Below are 12 point defects in crystals that contain indium, each with its maximum atomic spin moment and maximum gap near the Fermi level as calculated with HSE06 in the unnamed plane-wave code. Before these calculations, we relax all crystal structures with PBEsol.

```json
[
  {"crystal": "CsRbIn2Te4", "crystal structure": "C2", "defect": "As-doped, cell of 32 atoms", "max. spin moment of an atom (μB)": 0.39, "max. gap near the Fermi level (eV)": 1.099},
  {"crystal": "ZnIn2O4", "crystal structure": "spinel", "defect": "Zn-on-In antisite, cell of 28 atoms", "max. spin moment of an atom (μB)": 0.16, "max. gap near the Fermi level (eV)": 2.096},
  {"crystal": "YSc2In2N5", "crystal structure": "C2/m", "defect": "N vacancy (next to 3 In, 1 Sc and 2 Y), cell of 29 atoms", "max. spin moment of an atom (μB)": 0.06, "max. gap near the Fermi level (eV)": 1.067},
  {"crystal": "Zn3GaInO6", "crystal structure": "R3m", "defect": "Cd-doped, cell of 44 atoms", "max. spin moment of an atom (μB)": 0.15, "max. gap near the Fermi level (eV)": 2.253},
  {"crystal": "GaInN2", "crystal structure": "P-4m2", "defect": "25% Eu, −0.5% biaxial strain in the (001) plane", "max. spin moment of an atom (μB)": 5.86, "max. gap near the Fermi level (eV)": 1.351},
  {"crystal": "ScIn2Cu3O6", "crystal structure": "C2/m", "defect": "N-doped, cell of 36 atoms", "max. spin moment of an atom (μB)": 0.44, "max. gap near the Fermi level (eV)": 1.798},
  {"crystal": "Ba2In2O5", "crystal structure": "Ima2", "defect": "In vacancy (4-fold site), cell of 35 atoms", "max. spin moment of an atom (μB)": 0.77, "max. gap near the Fermi level (eV)": 1.361},
  {"crystal": "ScInSi2O7", "crystal structure": "C2", "defect": "Sb-doped, cell of 33 atoms", "max. spin moment of an atom (μB)": 0.23, "max. gap near the Fermi level (eV)": 2.599},
  {"crystal": "YScInN3", "crystal structure": "P3m1", "defect": "Sc vacancy (site 2 of 2), cell of 35 atoms", "max. spin moment of an atom (μB)": 0.37, "max. gap near the Fermi level (eV)": 2.123},
  {"crystal": "InCuO2", "crystal structure": "R-3m", "defect": "Hg-doped, cell of 28 atoms", "max. spin moment of an atom (μB)": 0.18, "max. gap near the Fermi level (eV)": 0.928},
  {"crystal": "Al2GaIn3N6", "crystal structure": "Cm", "defect": "C-doped, cell of 48 atoms", "max. spin moment of an atom (μB)": 0.33, "max. gap near the Fermi level (eV)": 0.518},
  {"crystal": "ScGaIn2O6", "crystal structure": "R3", "defect": "Sc vacancy, cell of 39 atoms", "max. spin moment of an atom (μB)": 0.61, "max. gap near the Fermi level (eV)": 2.289}
]
```

Of all entries, Sb-doped ScInSi2O7 reaches the largest maximum gap near the Fermi level (2.599 eV), while C-doped Al2GaIn3N6 shows the smallest (0.518 eV). Across these crystals, knowing the maximum gap near the Fermi level tells little about the maximum atomic spin moment. GaInN2 with 25% Eu and the In vacancy in Ba2In2O5 have nearly the same maximum gap near the Fermi level (1.351 eV and 1.361 eV) but clearly different values of the maximum atomic spin moment (5.86 μB and 0.77 μB). Averaged over the 7 crystals that contain oxygen, the maximum gap near the Fermi level is 1.903 eV, compared with 1.232 eV for the rest.